Values of Young's modulus and Debye temperature for crystals of space group P2/m

We calculated Young's modulus and Debye temperature for 9 crystals of space group P2/m. The method was PBE and the program was the unnamed code. The results are collected in the table below.

\begin{tabular}{lrr}
\hline
crystal & Young's modulus (GPa) & elastic Debye temperature (K) \\
\hline
ZrSi3O8 & 379.1 & 911 \\
Ge4Te2SeS & 99.6 & 309 \\
Pb4TeSeS2 & 67.9 & 200 \\
TiSi3O8 & 414.0 & 1024 \\
Hf3GeO8 & 262.6 & 503 \\
Ti3GeO8 & 284.9 & 752 \\
HfSi3O8 & 391.3 & 816 \\
GeSn3O8 & 230.9 & 541 \\
NaLiSn4As4 & 37.6 & 187 \\
\hline
\end{tabular}

For the Debye temperature, the two ends of the range are TiSi3O8 and NaLiSn4As4. TiSi3O8 sits at the top with 1024 K, and NaLiSn4As4 sits at the bottom with 187 K. Compare the columns for Young's modulus and Debye temperature. Where the Young's modulus is higher, the Debye temperature is mostly higher too. Hf3GeO8 and GeSn3O8 go against this tendency. Hf3GeO8 has the higher Young's modulus of the two (262.6 GPa and 230.9 GPa), but its Debye temperature of 503 K is lower than that of GeSn3O8, which is 541 K. Of the crystals in the table, 6 contain oxygen. These have a mean Debye temperature of 758 K. The other crystals have a mean of 232 K. The series TiSi3O8 1024 K, ZrSi3O8 911 K, HfSi3O8 816 K follows one element down its group. Step by step, the Debye temperature falls.